Calculated values of ionisation energy, electron affinity and band gap are given for 11 films that contain phosphorus. The calculations used r2SCAN in the unnamed code. Before the calculations, the structures were relaxed using PBEsol.

```
crystal,crystal structure,film,ionisation energy (eV),electron affinity (eV),band gap (eV)
AlB2AsP2(11-20),P3m1,8.3 Å,4.866,4.663,0.203
AlInSbP(11-20),R3m,8.4 Å,5.145,4.006,1.139
ZnBeGeSnP4(100),I-4,8.1 Å,5.149,4.261,0.888
Ga3InSb2AsP(010),Cm,4.2 Å,5.254,3.673,1.581
AlBP2(010),Cm,6.6 Å,5.397,4.325,1.072
AlGa4InAs2P4(010),Cm,11.9 Å,5.442,4.354,1.088
ScP(11-20),P6_3/mmc,3.7 Å,5.506,4.273,1.233
In4As2PN(11-20),R3m,4.1 Å,5.567,3.690,1.877
Al4SbP3(11-20),R3m,4.0 Å,5.934,3.688,2.245
Li3PS4(100),I-42m,11.1 Å,5.958,3.334,2.623
SbPO4(010),P2_1/m,7.3 Å,7.175,2.762,4.413
```

On the whole, the electron affinity falls as the band gap rises. For AlGa4InAs2P4(010) and ZnBeGeSnP4(100) the order is different: AlGa4InAs2P4(010) has the larger band gap (1.088 eV versus 0.888 eV), while its electron affinity (4.354 eV) is larger than that of ZnBeGeSnP4(100) (4.261 eV). The mean electron affinity is 3.532 eV over the 4 crystals that contain antimony and 4.129 eV over the remainder. Of all the entries, AlB2AsP2(11-20) has the largest electron affinity, at 4.663 eV. The smallest electron affinity, 2.762 eV, is found for SbPO4(010).